**Net spin moment per atom and degree of spin polarisation near the Fermi level of crystals that contain thallium**

Here we give the net spin moment per atom and degree of spin polarisation near the Fermi level of 7 crystals that contain thallium. The values come from r2SCAN calculations in VASP.

```json
[
  {"crystal": "VTlAgF6 (F-43m)", "net moment per atom (μB)": 0.111, "degree of spin polarisation (%)": 100.00},
  {"crystal": "Tl2MoCl6 (Fm-3m)", "net moment per atom (μB)": 0.222, "degree of spin polarisation (%)": 100.00},
  {"crystal": "Cr2TlBiO6 (Pmm2)", "net moment per atom (μB)": 0.400, "degree of spin polarisation (%)": 100.00},
  {"crystal": "Sc3V3Tl2C2 (P-4m2)", "net moment per atom (μB)": 0.557, "degree of spin polarisation (%)": 33.79},
  {"crystal": "TlFeAg2S4 (I-4)", "net moment per atom (μB)": 0.610, "degree of spin polarisation (%)": 9.14},
  {"crystal": "La3V3Tl2C2 (P-4m2)", "net moment per atom (μB)": 0.617, "degree of spin polarisation (%)": 60.92},
  {"crystal": "Cr3TlB4 (Pmmm)", "net moment per atom (μB)": 0.846, "degree of spin polarisation (%)": 40.91}
]
```

The degree of spin polarisation near the Fermi level and the net spin moment per atom tend to move in opposite ways. A higher degree of spin polarisation near the Fermi level usually comes with a smaller net spin moment per atom. Sc3V3Tl2C2 and La3V3Tl2C2 are a counterexample. With 60.92 % against 33.79 %, La3V3Tl2C2 has the higher degree of spin polarisation near the Fermi level. But its net spin moment per atom is larger: 0.617 μB, against 0.557 μB for Sc3V3Tl2C2.